Calculations with BLYP in SIESTA provided the minimum direct gap, effective electron mass and effective hole mass of the 15 crystals of four elements in the table. The structures used in these calculations had previously been relaxed with r2SCAN. Mean atomic masses were computed from the formula of each crystal and are not results of the calculations.

| crystal | minimum direct gap (eV) | electron mass (mₑ) | hole mass (mₑ) | mean atomic mass (u) |
|---|---|---|---|---|
| Sc3Al2GaN6 (Cm) | 2.932 | 0.83 | 0.6 | 29 |
| HfSi2GeO8 (P3m1) | 4.095 | 0.73 | 1.7 | 36 |
| ZrHfSi2O8 (Imm2) | 3.026 | 1.25 | 1.8 | 38 |
| BaHfSi3O9 (P-6c2) | 5.133 | 0.62 | 2.9 | 39 |
| HfSi2SnO8 (Imm2) | 2.905 | 0.35 | 1.6 | 40 |
| HfSi2PbO8 (Imm2) | 1.306 | 0.29 | 1.8 | 47 |
| AlGaAsP (Pmm2) | 1.740 | 0.35 | 0.2 | 51 |
| ZrHf2TiO8 (R3m) | 2.099 | 2.40 | 0.7 | 52 |
| MgZnCd2S4 (P3m1) | 1.654 | 0.18 | 0.5 | 55 |
| Ba3TiSn2O9 (P4/mmm) | 1.485 | 0.23 | 1.9 | 56 |
| SrAgSF (P4/nmm) | 1.402 | 0.34 | 0.8 | 62 |
| SrAgSCl (P4/nmm) | 1.383 | 0.29 | 1.0 | 66 |
| SrCaCd4P4 (C2/m) | 0.914 | 0.10 | 0.2 | 70 |
| BaCd2AsP (P4mm) | 0.577 | 0.21 | 0.4 | 94 |
| Pb5Te2SeS2 (I4mm) | 0.713 | 1.06 | 0.3 | 143 |

A higher mean atomic mass is mostly accompanied by a smaller minimum direct gap in this table. Although the mean atomic mass of BaHfSi3O9 (39 u) is higher than that of Sc3Al2GaN6 (29 u), the minimum direct gap of BaHfSi3O9 (5.133 eV) is larger than that of Sc3Al2GaN6 (2.932 eV). The 5 crystals that contain silicon have a mean minimum direct gap of 3.293 eV, compared with 1.490 eV for the others. With 5.133 eV, the minimum direct gap of BaHfSi3O9 is the largest in the set. With 0.577 eV, that of BaCd2AsP is the smallest.

Synthesizability is not addressed by calculations of this type, and some of these crystals are hypothetical.